# Data set on crystals of space group I4/mcm: density, Young's modulus, elastic constant C33 and formation energy

For 8 crystals of space group I4/mcm, the density, Young's modulus, elastic constant C33 and formation energy were computed with PBEsol using VASP 6.6.1, and the results are collected in the following table.

| crystal | density (g/cm³) | Young's modulus (GPa) | C33 (GPa) | formation energy (eV/atom) |
|---|---|---|---|---|
| PdSi2 | 6.134 | 102.2 | 231.55 | -0.22 |
| GaTlSe2 | 7.100 | 42.1 | 91.96 | -0.53 |
| InTlSe2 | 7.290 | 38.2 | 78.85 | -0.49 |
| GaTlTe2 | 7.457 | 41.7 | 70.18 | -0.33 |
| Mn2B | 7.856 | 485.3 | 541.61 | -0.50 |
| InTlS2 | 6.427 | 39.5 | 97.86 | -0.51 |
| K3CdH5 | 2.383 | 29.5 | 35.17 | -0.19 |
| NaGaTe2 | 5.228 | 28.1 | 74.08 | -0.56 |

When the crystals are compared in pairs, the one with the higher elastic constant C33 usually also has the higher Young's modulus. Compare InTlSe2 and GaTlTe2: the elastic constant C33 is higher for InTlSe2 (78.85 GPa against 70.18 GPa), whereas the Young's modulus of InTlSe2 is lower (38.2 GPa against 41.7 GPa). This does not follow the tendency.